# Crystals that contain strontium: bulk modulus and mean nearest-neighbour distance

For 10 crystals that contain strontium, the bulk modulus and mean nearest-neighbour distance were calculated with rigid-ion Morse in LAMMPS, and the results are collected in the table. Not all of these crystals have necessarily been made. Such calculations cannot tell which can be, and some exist only on paper.

| crystal | structure | bulk modulus (GPa) | mean nearest-neighbour distance (Å) |
|---|---|---|---|
| SrO | NiAs type | 73.34 | 2.5849 |
| SrO | zinc blende | 48.32 | 2.4693 |
| SrMgO2 | R-3m | 106.41 | 2.2924 |
| Ba2SrZr2SnO9 | P3m1 | 169.99 | 2.2404 |
| BaSrZr2O6 | Pmma | 180.78 | 2.2362 |
| SrCaZr2O6 | Imm2 | 174.24 | 2.1612 |
| Sr2TiSnO6 | Fm-3m | 161.94 | 2.1378 |
| SrCaTiSnO6 | P4mm | 162.94 | 2.1135 |
| SrGeO3 | cubic perovskite | 201.24 | 2.0725 |
| Sr2SiGeO6 | P4/mmm | 207.51 | 2.0302 |

The mean nearest-neighbour distance ranges from 2.0302 Å for Sr2SiGeO6 to 2.5849 Å for SrO (NiAs type). Crystals with a larger mean nearest-neighbour distance tend to have a lower bulk modulus.

The trend does not hold everywhere. Compared with SrCaTiSnO6, BaSrZr2O6 has a larger mean nearest-neighbour distance (2.2362 Å against 2.1135 Å), but its bulk modulus is higher (180.78 GPa against 162.94 GPa). The same holds for Ba2SrZr2SnO9 and Sr2TiSnO6: although Ba2SrZr2SnO9 has a larger mean nearest-neighbour distance, 2.2404 Å compared with 2.1378 Å, its bulk modulus (169.99 GPa) is higher than that of Sr2TiSnO6 (161.94 GPa).